### Elastic constant C12, volume per atom and shear modulus across crystals of the Cu3Au type that contain platinum

Calculations with EAM in LAMMPS supplied the elastic constant C12, volume per atom and shear modulus shown for the 7 crystals of the Cu3Au type that contain platinum in this table.

| crystal | C12 (GPa) | volume per atom (Å³) | shear modulus (GPa) |
|---|---|---|---|
| CoPt3 | 246 | 13.949 | 80.78 |
| FePt3 | 239 | 13.920 | 78.42 |
| AlPt3 | 216 | 15.011 | 60.83 |
| Ni3Pt | 185 | 11.450 | 70.12 |
| Co3Pt | 175 | 11.861 | 54.65 |
| Fe3Pt | 153 | 11.933 | 36.02 |
| Cu3Pt | 146 | 11.799 | 51.71 |

- Of the crystals in the table, CoPt3 has the highest elastic constant C12, at 246 GPa, and Cu3Pt has the lowest, at 146 GPa.
- Sorting the table by shear modulus shows the elastic constant C12 changing in the same direction in most cases, if not in all.
- Not every pair follows it, however. For Ni3Pt the shear modulus is 70.12 GPa and for AlPt3 it is 60.83 GPa, so Ni3Pt has the higher shear modulus, but its elastic constant C12 of 185 GPa is lower than the 216 GPa found for AlPt3.